Band gap and mean nearest-neighbour distance for a set of crystals of three elements

I calculated the band gap and mean nearest-neighbour distance of 8 crystals of three elements with LDA, using CP2K 2026.2, and collected the results in the table below. The mean atomic mass is not a result of the calculations. It follows directly from each formula.

```json
[
  {"crystal": "AlBN2 (Pmc2_1)", "band gap (eV)": 4.1, "mean nearest-neighbour distance (Å)": 1.64, "mean atomic mass (u)": 16.5},
  {"crystal": "Al4GaP5 (R3m)", "band gap (eV)": 1.4, "mean nearest-neighbour distance (Å)": 2.35, "mean atomic mass (u)": 33.3},
  {"crystal": "Zr2CO (Imma)", "band gap (eV)": 0.0, "mean nearest-neighbour distance (Å)": 2.26, "mean atomic mass (u)": 52.6},
  {"crystal": "Rb2SnCl6 (Fm-3m)", "band gap (eV)": 2.0, "mean nearest-neighbour distance (Å)": 2.66, "mean atomic mass (u)": 55.8},
  {"crystal": "CdSnO3 (C2/m)", "band gap (eV)": 0.5, "mean nearest-neighbour distance (Å)": 2.02, "mean atomic mass (u)": 55.8},
  {"crystal": "AlIn4P5 (R3m)", "band gap (eV)": 0.8, "mean nearest-neighbour distance (Å)": 2.47, "mean atomic mass (u)": 64.1},
  {"crystal": "Sn5TeS4 (I4/m)", "band gap (eV)": 0.0, "mean nearest-neighbour distance (Å)": 2.77, "mean atomic mass (u)": 84.9},
  {"crystal": "Cd5HgSe6 (P-3m1)", "band gap (eV)": 0.0, "mean nearest-neighbour distance (Å)": 2.80, "mean atomic mass (u)": 103.0}
]
```

The mean nearest-neighbour distance is largest for Cd5HgSe6, at 2.80 Å, and smallest for AlBN2, at 1.64 Å. I see a tendency for crystals with a higher mean atomic mass to have a larger mean nearest-neighbour distance too, with some exceptions. This does not hold for CdSnO3 and Al4GaP5: CdSnO3 has the higher mean atomic mass of the two, 55.8 u against 33.3 u, and still the smaller mean nearest-neighbour distance, 2.02 Å against 2.35 Å.